### Density and bulk modulus of crystals that contain strontium

Calculations with WC, performed in SIESTA, provide the density and bulk modulus of the 11 crystals that contain strontium gathered in the following table. The mean atomic mass is not a result of the calculations but follows directly from the chemical formula.

```
crystal             density (g/cm³)  mean atomic mass (u)  bulk modulus (GPa)
SrCaPBr (P4/mmm)              3.572                 59.64                42.8
SrS2 (I4/mcm)                 3.602                 50.58                55.8
Sr3SnO (Pm-3m)                5.005                 79.51                51.5
SrSe2 (I4/mcm)                5.018                 81.85                47.5
Sr3ZrTi2O9 (P-3m1)            5.229                 39.59               177.7
SrTe2 (I4/mcm)                5.620                114.27                38.5
BaSrO2 (P-6m2)                5.865                 64.24                89.1
Sr3PbO (Pm-3m)                6.008                 97.21                47.8
Sr3PbO4 (Pm-3m)               6.506                 66.76                97.8
BaSrHf2O6 (Fm-3m)             7.997                 67.79               175.8
SrSnPb2 (P4/mmm)              8.590                155.18                41.2
```

- The bulk modulus and the mean atomic mass broadly move in opposite directions: where the bulk modulus is higher, the mean atomic mass is usually lower.
- Not every pair follows this pattern. Although Sr3SnO has a higher bulk modulus than SrCaPBr, 51.5 GPa versus 42.8 GPa, its mean atomic mass of 79.51 u is higher than that of SrCaPBr, which is 59.64 u.
- Of all entries, Sr3ZrTi2O9 shows the highest bulk modulus and SrTe2 the lowest.